Volume per atom and minimum optical phonon frequency of crystals of space group P-6m2

This table covers 10 crystals of space group P-6m2. Its columns give the volume per atom and minimum optical phonon frequency, computed with MACE-MPA-0 using MACE 0.3.16.

| crystal | volume per atom (Å³) | min. optical phonon at Γ (cm⁻¹) |
|---|---|---|
| GaInBi2S6 | 25.235 | -84.56 |
| InCu6Sn | 14.425 | 73.84 |
| CsLuMn2O6 | 12.759 | -310.38 |
| BaCdPt | 29.482 | 54.37 |
| Ru7Si4 | 14.088 | 55.78 |
| Ir4SiGe | 14.221 | -143.90 |
| CsCa4AsO3 | 26.194 | -30.18 |
| Sc2Se2S | 25.451 | -71.55 |
| Ca3HfAs2C | 25.132 | 13.65 |
| Sc2ZnGeO6 | 11.714 | -42.90 |

Now compare the volume per atom with the minimum optical phonon frequency. In this table there is no clear relation between them. Here is how to read a minus sign in this table. It marks an imaginary phonon frequency. An imaginary frequency means the structure is not stable in this form.